What follows is a table of maximum shift of a host atom and defect formation energy for 6 hydrogen interstitials, computed with SevenNet-l3i5 in SevenNet 0.13.0.

| crystal | crystal structure | defect | max. shift of a host atom (Å) | defect formation energy (eV) |
|---|---|---|---|---|
| ZrAs | P6_3/mmc | H interstitial, cell of 33 atoms | 0.2 | 0.41 |
| Cd3As2 | P4_2/nmc | H interstitial, cell of 41 atoms | 0.8 | 0.58 |
| ZrO2 | Pca2_1 | H interstitial, cell of 25 atoms | 0.3 | 1.44 |
| Si | diamond | H interstitial, cell of 33 atoms | 0.4 | 0.95 |
| TaWMoP3 | P3m1 | H interstitial, cell of 25 atoms | 0.1 | 0.78 |
| Cu2O | Pn-3m | H interstitial, cell of 25 atoms | 0.2 | 1.03 |

The largest maximum shift of a host atom in the table belongs to the H interstitial in Cd3As2 at 0.8 Å, and the smallest to the H interstitial in TaWMoP3 at 0.1 Å. No clear trend links defect formation energy to maximum shift of a host atom in this set. Defect energies are for the neutral state, taking the pure elements as the source and sink of atoms.